Here I have collected density of states near the Fermi level, change in volume per atom and distance to the site's neighbours for 14 point defects in crystals that contain tellurium. All values were calculated with r2SCAN+D3(BJ), using VASP.

| crystal | crystal structure | defect | DOS within 0.4 eV of the Fermi level (states/eV per atom) | change in volume (%) | mean distance to neighbours (Å) |
|---|---|---|---|---|---|
| As2TeC2 | P-3m1 | Se-doped, cell of 35 atoms | 0.234 | -0.88 | 2.39 |
| ZrHfTeSe3 | P3m1 | As-doped, cell of 24 atoms | 0.186 | -1.98 | 2.65 |
| Pt4Te3Se3S2 | P3m1 | 16.7% Cl | 0.316 | 0.92 | 2.66 |
| PtTeSe | C2/m | 25% In | 0.285 | 3.36 | 2.73 |
| Pt4Te3Se5 | P3m1 | 6.67% Bi | 0.271 | 0.51 | 2.74 |
| HfTaTe2S2 | P3m1 | 25% Br | 0.436 | -2.15 | 2.74 |
| ZrTiPt2Te8 | P2/m | 6.25% Bi | 0.414 | 0.48 | 2.77 |
| CuTe | Pmmn | 25% Bi | 0.340 | -0.35 | 2.77 |
| HfTiTe2Se2 | P3m1 | Sn-doped, cell of 24 atoms | 0.236 | 3.50 | 2.81 |
| HfSiTe | P4/nmm | 12.5% Zr | 0.207 | -0.08 | 2.86 |
| ZrHf3Te4Se4 | P3m1 | Sb-doped, cell of 36 atoms | 0.212 | -0.45 | 2.89 |
| HfTe2 | CdI2 type | Sn-doped, cell of 27 atoms | 0.304 | -2.28 | 2.97 |
| Sb2Te2S | C2/m | 12.5% Bi | 0.141 | -2.44 | 2.99 |
| Hf3Te2 | I4/mmm | 16.7% Ti | 0.569 | -1.98 | 3.05 |

The density of states near the Fermi level is highest for Hf3Te2 with 16.7% Ti, with 0.569 states/eV per atom, and lowest for Sb2Te2S with 12.5% Bi, with 0.141 states/eV per atom. Sorting by change in volume per atom does not bring the densities of states near the Fermi level into any recognisable order.